The table below lists the density of states near the Fermi level and bulk modulus of 13 crystals of two elements, all calculated with PBE in the unnamed plane-wave code.

| crystal | structure | DOS within 0.2 eV of the Fermi level (states/eV per atom) | bulk modulus (GPa) |
|---|---|---|---|
| TaN | WC type | 0.0 | 338.2 |
| NbN | WC type | 0.1 | 313.6 |
| PtRu5 | P-6m2 | 1.0 | 296.9 |
| Pt3Ru5 | Pmm2 | 1.2 | 284.8 |
| HfB2 | P6/mmm | 0.1 | 249.5 |
| ZrN | NiAs type | 0.3 | 245.9 |
| Ta2Mo3 | Fmmm | 0.6 | 231.5 |
| TaCo | CsCl type | 0.7 | 212.1 |
| VSi2 | P6_422 | 0.6 | 174.8 |
| Au7Pt | Fm-3m | 0.3 | 152.7 |
| CaCu5 | P6/mmm | 0.4 | 91.5 |
| Ge3C | P-6m2 | 0.3 | 75.0 |
| CaHg | CsCl type | 0.7 | 36.0 |

In this table, the density of states near the Fermi level shows no clear dependence on the bulk modulus. The mean bulk modulus is 299.2 GPa among the 3 entries that contain nitrogen and 180.5 GPa among those that do not. The bulk modulus is highest for TaN (338.2 GPa) and lowest for CaHg (36.0 GPa).